# Calculated degree of spin polarisation near the Fermi level and maximum atomic spin moment for crystals that contain iron

The table lists degree of spin polarisation near the Fermi level and maximum atomic spin moment for 21 crystals that contain iron. All values were calculated with AM05 in SIESTA 5.4.2. The calculations start from structures that had already been relaxed with PBE.

| crystal | structure | degree of spin polarisation (%) | max. spin moment of an atom (μB) |
|---|---|---|---|
| TiFeB2 | Pmn2_1 | 6.54 | 1.20 |
| BaFe2PbO6 | P4/mmm | 10.57 | 2.97 |
| La2CrFeO6 | R-3 | 13.10 | 3.82 |
| Fe4Co | I4/mmm | 16.04 | 2.63 |
| SrFe2PbO6 | P4/mmm | 18.18 | 2.95 |
| CaFe2PbO6 | P4/mmm | 23.05 | 2.93 |
| CrFeTe2 | Imm2 | 30.31 | 3.60 |
| FeBiTe3 | cubic perovskite | 36.85 | 2.38 |
| MnFeNi5Pd | Amm2 | 43.27 | 3.29 |
| Fe5Ni4Pt | Pmmm | 44.78 | 2.71 |
| FePtP | P-62m | 44.94 | 2.38 |
| LuFeTe3 | cubic perovskite | 51.98 | 2.38 |
| FeNiPdPt | Cmmm | 53.23 | 3.09 |
| ScFeTe3 | cubic perovskite | 54.62 | 2.24 |
| FeCoPt2 | I-4m2 | 56.65 | 2.93 |
| FePtSb | P-62m | 63.25 | 2.65 |
| FeCoPd | I4mm | 67.02 | 2.89 |
| FePd | R-3m | 69.59 | 2.97 |
| Fe2CoNi | P4/mmm | 73.59 | 2.73 |
| FeCoPd2 | I-4m2 | 73.59 | 2.97 |
| MnFe2Ge | Heusler | 91.88 | 2.66 |

Knowing the maximum atomic spin moment of a crystal in this table says little about its degree of spin polarisation near the Fermi level. Of all crystals in the table, MnFe2Ge has the highest degree of spin polarisation near the Fermi level, with 91.88 %. TiFeB2 has the lowest, with 6.54 %.

Whether each crystal can be made is not determined by calculations of this kind. Some are known only on paper.